The table holds calculated outward shift of the neighbours, maximum shift of a host atom and defect formation energy of 10 point defects in crystals that contain rhodium. Method: PET-MAD-S 1.6. Program: UPET.

<table>
<tr><th>crystal</th><th>crystal structure</th><th>defect</th><th>mean outward shift of neighbours (Å)</th><th>max. shift of a host atom (Å)</th><th>defect formation energy (eV)</th></tr>
<tr><td>RhIr3</td><td>I4/mmm</td><td>Rh-on-Ir antisite (site 1 of 2), cell of 32 atoms</td><td>0.00</td><td>0.0</td><td>-0.07</td></tr>
<tr><td>Rh2P</td><td>antifluorite</td><td>P vacancy, cell of 23 atoms</td><td>0.00</td><td>0.0</td><td>2.71</td></tr>
<tr><td>Rh3Mo</td><td>P6_3/mmc</td><td>Mo vacancy, cell of 23 atoms</td><td>0.00</td><td>0.0</td><td>2.68</td></tr>
<tr><td>Rh</td><td>hcp</td><td>Rh vacancy, cell of 35 atoms</td><td>-0.04</td><td>0.1</td><td>1.78</td></tr>
<tr><td>Li2ZrRh4Bi</td><td>R-3m</td><td>Li-on-Zr antisite, cell of 32 atoms</td><td>-0.01</td><td>0.1</td><td>2.80</td></tr>
<tr><td>Al2RhIr</td><td>P4/mmm</td><td>Ir vacancy, cell of 31 atoms</td><td>-0.09</td><td>0.1</td><td>1.72</td></tr>
<tr><td>PtRh5B6</td><td>R32</td><td>Rh vacancy (site 2 of 2), cell of 23 atoms</td><td>0.12</td><td>0.1</td><td>2.84</td></tr>
<tr><td>AlRhRu</td><td>I4mm</td><td>Rh vacancy, cell of 26 atoms</td><td>-0.01</td><td>0.1</td><td>1.88</td></tr>
<tr><td>ThAlRh</td><td>P-62m</td><td>Th vacancy, cell of 26 atoms</td><td>0.01</td><td>0.2</td><td>3.78</td></tr>
<tr><td>LaRh3B2</td><td>P6/mmm</td><td>La vacancy, cell of 35 atoms</td><td>-0.05</td><td>0.7</td><td>1.37</td></tr>
</table>

- Crystals with a larger outward shift of the neighbours mostly have a higher defect formation energy as well.
- The Rh-on-Ir antisite in RhIr3 does not follow this. Its outward shift of the neighbours is larger than that of the Rh vacancy in Rh, 0.00 Å against -0.04 Å. Yet its defect formation energy is lower: -0.07 eV against 1.78 eV.
- The Th vacancy in ThAlRh has the highest defect formation energy in the table, 3.78 eV. The lowest defect formation energy belongs to the Rh-on-Ir antisite in RhIr3, with -0.07 eV.

The defects are neutral. Their energies are for atoms exchanged with the pure elements.